# Results for selenium interstitials: gap between filled and empty levels and maximum shift of a host atom

Listed below are the gap between filled and empty levels and maximum shift of a host atom of 16 selenium interstitials, as calculated with PBE+D3(BJ) using GPAW.

```
crystal    crystal structure                                                                       defect  gap between filled and empty levels (eV)  max. shift of a host atom (Å)
Ga3InSe4                P3m1                                            Se interstitial, cell of 33 atoms                                      0.42                           1.21
Al4SeS3                 P3m1                                            Se interstitial, cell of 33 atoms                                      1.10                           0.89
SeS2                      C2                                            Se interstitial, cell of 25 atoms                                      1.23                           1.57
MoSe2               P6_3/mmc                                            Se interstitial, cell of 25 atoms                                      0.00                           0.31
Al2SeS                 P-6m2                                            Se interstitial, cell of 33 atoms                                      1.07                           0.87
W4TeSe7                 P3m1                                            Se interstitial, cell of 37 atoms                                      0.58                           1.00
Hf2SeS3                 P3m1                                            Se interstitial, cell of 25 atoms                                      0.58                           1.19
WMoSe2S2               P-6m2                                            Se interstitial, cell of 25 atoms                                      0.00                           0.97
GaSe                P6_3/mmc                                            Se interstitial, cell of 33 atoms                                      0.68                           0.94
HfSn2Se6                C2/m                                            Se interstitial, cell of 28 atoms                                      0.19                           1.44
GaIn5Se5S               P3m1                                            Se interstitial, cell of 37 atoms                                      0.38                           1.02
WMoSe4                 P-6m2                                            Se interstitial, cell of 25 atoms                                      0.00                           0.32
Mo2SeS3                 P3m1                                            Se interstitial, cell of 25 atoms                                      0.00                           0.99
BiSeI                   Pnma                                            Se interstitial, cell of 25 atoms                                      0.88                           0.69
Ga8Se7S                 P3m1                                            Se interstitial, cell of 49 atoms                                      0.85                           1.83
In2SeS                 P-6m2  Se interstitial, +0.8% biaxial strain in the (0001) plane, cell of 33 atoms                                      0.46                           1.35
```

The maximum shift of a host atom ranges from 0.31 Å for the Se interstitial in MoSe2 to 1.83 Å for the Se interstitial in Ga8Se7S. The gap between filled and empty levels does not follow the maximum shift of a host atom in any clear way for these crystals.